## Elastic constant C12 and maximum zone-centre phonon frequency without LO shift: values for crystals of space group P3m1 that contain tin

The following entries cover 8 crystals of space group P3m1 that contain tin. Their elastic constant C12 and maximum zone-centre phonon frequency without LO shift are calculated values, obtained with r2SCAN in the unnamed code.

| crystal | C12 (GPa) | max. phonon at Γ, no LO shift (cm⁻¹) |
|---|---|---|
| Cu2AuSn | 97.18 | 215.51 |
| MgSnN2 | 95.05 | 676.09 |
| Si5Sn | 44.05 | 493.09 |
| AgPdSnSb | 76.80 | 179.62 |
| GeSnPb4 | 22.41 | 167.16 |
| Ag2AuSn | 79.68 | 152.85 |
| Ge11Sn | 37.12 | 287.40 |
| Si2Ge3Sn | 36.37 | 401.11 |

The elastic constant C12 ranges from 22.41 GPa for GeSnPb4 to 97.18 GPa for Cu2AuSn. The values give no sign of a systematic link between the elastic constant C12 and the maximum zone-centre phonon frequency without LO shift.